### Crystals that contain strontium, band gap, volume per atom, density of states near the Fermi level and density

We ran r2SCAN calculations in GPAW for 12 crystals that contain strontium. The table gives the resulting band gap, volume per atom, density of states near the Fermi level and density for each of them.

| crystal | band gap (eV) | volume per atom (Å³) | DOS within 0.2 eV of the Fermi level (states/eV per atom) | density (g/cm³) |
|---|---|---|---|---|
| SrPd2BiP (I4mm) | 0.000 | 21.98 | 0.422 | 8.164 |
| SrNi2BiP (I4mm) | 0.000 | 20.31 | 0.776 | 7.276 |
| SrGa2Pd2 (I4/mmm) | 0.000 | 20.22 | 0.521 | 7.224 |
| SrCu2As2 (I4/mmm) | 0.000 | 19.08 | 0.337 | 6.345 |
| SrAg4CS (P-6m2) | 0.000 | 21.11 | 0.219 | 6.327 |
| BaSrNb2O6 (P4/mmm) | 0.000 | 13.44 | 0.257 | 6.263 |
| SrAg2Si2 (I4/mmm) | 0.000 | 20.28 | 0.281 | 5.886 |
| SrSn2Sb2 (P-3m1) | 0.000 | 33.84 | 0.500 | 5.580 |
| BaSrCuP2 (Cmc2_1) | 0.000 | 27.38 | 0.565 | 4.250 |
| Sr3Ga (Fm-3m) | 0.000 | 37.77 | 0.730 | 3.655 |
| Na4SrSeC (P-6m2) | 0.000 | 24.47 | 0.191 | 2.623 |
| NaSr2SiCl (P4mm) | 0.000 | 43.41 | 0.230 | 2.003 |

On the whole, a larger volume per atom tends to come with a lower density. This does not hold for SrPd2BiP and BaSrNb2O6. The volume per atom of SrPd2BiP is larger (21.98 Å³ against 13.44 Å³), but its density of 8.164 g/cm³ is higher than the 6.263 g/cm³ of BaSrNb2O6. Why is SrPd2BiP the denser one when its volume per atom is larger? Because the mean atomic mass of SrPd2BiP is 108 u, compared with 51 u for BaSrNb2O6, and this difference outweighs the difference in volume. The density is highest for SrPd2BiP (8.164 g/cm³) and lowest for NaSr2SiCl (2.003 g/cm³).